The table below collects the calculated band gap and maximum atomic spin moment of 8 crystals of space group R-3, obtained with SCAN in VASP 6.6.1. Before these calculations, the structures were relaxed with another method, PBEsol. As for the mean atomic mass, it follows from the formula and involves no calculation.

```
crystal    band gap (eV)  max. spin moment of an atom (μB)  mean atomic mass (u)
LiMnPO4              2.8                               4.5                  22.4
NaMnCl3              3.3                               4.5                  36.9
LiMnCl3              3.2                               4.5                  33.6
ZrMnO3               2.7                               4.5                  38.8
TiMnO3               1.7                               4.4                  30.2
MnCoO3               1.0                               2.6                  32.4
TiAlO3               0.0                               0.9                  24.6
La2TiInO6            0.6                               0.8                  53.7
```

As a rule, the band gap tends to be larger where the maximum atomic spin moment is larger. One exception is TiAlO3: its maximum atomic spin moment is larger than that of La2TiInO6 (0.9 μB against 0.8 μB), yet its band gap, 0.0 eV, is smaller than that of La2TiInO6, 0.6 eV. For the 3 crystals that contain titanium, the maximum atomic spin moment averages 2.0 μB, whereas the other crystals average 4.1 μB.